# Table of Fermi velocity and elastic constant C12 for crystals that contain nitrogen

The table lists Fermi velocity and elastic constant C12 for 17 crystals that contain nitrogen. All values were calculated with PBEsol in the unnamed code.

```json
[
  {"crystal": "VAlN2", "structure": "P-4m2", "mean Fermi velocity (×10⁵ m/s)": 1.87, "C12 (GPa)": 137},
  {"crystal": "AlRuN2", "structure": "P-4m2", "mean Fermi velocity (×10⁵ m/s)": 2.55, "C12 (GPa)": 120},
  {"crystal": "TaVCN", "structure": "P3m1", "mean Fermi velocity (×10⁵ m/s)": 2.92, "C12 (GPa)": 206},
  {"crystal": "Ti2BrN", "structure": "P-6m2", "mean Fermi velocity (×10⁵ m/s)": 2.98, "C12 (GPa)": 86},
  {"crystal": "TaVN2", "structure": "P-6m2", "mean Fermi velocity (×10⁵ m/s)": 3.06, "C12 (GPa)": 199},
  {"crystal": "ZrNbN", "structure": "P3m1", "mean Fermi velocity (×10⁵ m/s)": 3.29, "C12 (GPa)": 134},
  {"crystal": "ZrRuN2", "structure": "P4/mmm", "mean Fermi velocity (×10⁵ m/s)": 3.29, "C12 (GPa)": 310},
  {"crystal": "RbN2", "structure": "I4/mmm", "mean Fermi velocity (×10⁵ m/s)": 3.44, "C12 (GPa)": 28},
  {"crystal": "ZrCrCN", "structure": "P4/mmm", "mean Fermi velocity (×10⁵ m/s)": 3.81, "C12 (GPa)": 179},
  {"crystal": "TiNbN2", "structure": "R3m", "mean Fermi velocity (×10⁵ m/s)": 4.18, "C12 (GPa)": 177},
  {"crystal": "TaN", "structure": "NiAs type", "mean Fermi velocity (×10⁵ m/s)": 4.41, "C12 (GPa)": 238},
  {"crystal": "NbMoN2", "structure": "P-6m2", "mean Fermi velocity (×10⁵ m/s)": 4.97, "C12 (GPa)": 190},
  {"crystal": "HfTiN2", "structure": "P-6m2", "mean Fermi velocity (×10⁵ m/s)": 5.13, "C12 (GPa)": 156},
  {"crystal": "TiAlN2", "structure": "P4/mmm", "mean Fermi velocity (×10⁵ m/s)": 6.76, "C12 (GPa)": 113},
  {"crystal": "Zr2AsN", "structure": "P4/mmm", "mean Fermi velocity (×10⁵ m/s)": 7.48, "C12 (GPa)": 158},
  {"crystal": "ZrTaCN", "structure": "P4/mmm", "mean Fermi velocity (×10⁵ m/s)": 8.91, "C12 (GPa)": 250},
  {"crystal": "InBAsN", "structure": "R3m", "mean Fermi velocity (×10⁵ m/s)": 9.92, "C12 (GPa)": 66}
]
```

Fermi velocity ranges from 1.87 ×10⁵ m/s for VAlN2 to 9.92 ×10⁵ m/s for InBAsN. The elastic constant C12 does not follow the Fermi velocity in any clear way in these data. Mean Fermi velocity: 2.62 ×10⁵ m/s for the 3 crystals that contain vanadium, 5.08 ×10⁵ m/s for the rest.